For 12 crystals that contain gallium, band gaps were computed using PBE+D4 in VASP, and the results are collected below. Geometries come from an earlier relaxation with PBE+D3(BJ). Mean atomic masses come from the formulas, not from the calculations.

\begin{tabular}{lrrr}
\hline
crystal & structure & mean atomic mass (u) & band gap (eV) \\
\hline
GaTe & P6\_3/mmc & 99 & 0.0 \\
Al2Ga4Tl6Se9S3 & Cm & 99 & 0.2 \\
Ga2TeSe & P3m1 & 87 & 0.3 \\
Al4Ga2Tl6Se9S3 & Cm & 95 & 0.4 \\
Ga5In3TeSe7 & Cm & 86 & 0.5 \\
AlGa3Te2Se2 & Cm & 81 & 0.5 \\
Al5GaTl6Se9S3 & P31m & 93 & 0.5 \\
GaSe & P-6m2 & 74 & 0.8 \\
GaSe & P6\_3/mmc & 74 & 0.8 \\
Ga2SeS & C2/m & 63 & 1.2 \\
GaS & R3m & 51 & 1.5 \\
GaS & P-6m2 & 51 & 1.5 \\
\hline
\end{tabular}

The mean atomic mass mostly runs against the band gap here, with some exceptions. Compare Al4Ga2Tl6Se9S3 with Ga2TeSe. The band gap of Al4Ga2Tl6Se9S3 is 0.4 eV, that of Ga2TeSe 0.3 eV, and yet the mean atomic mass of Al4Ga2Tl6Se9S3 (95 u) is higher than that of Ga2TeSe (87 u). Averaged over the 4 crystals that contain tellurium, the band gap is 0.3 eV, against 0.9 eV for the rest.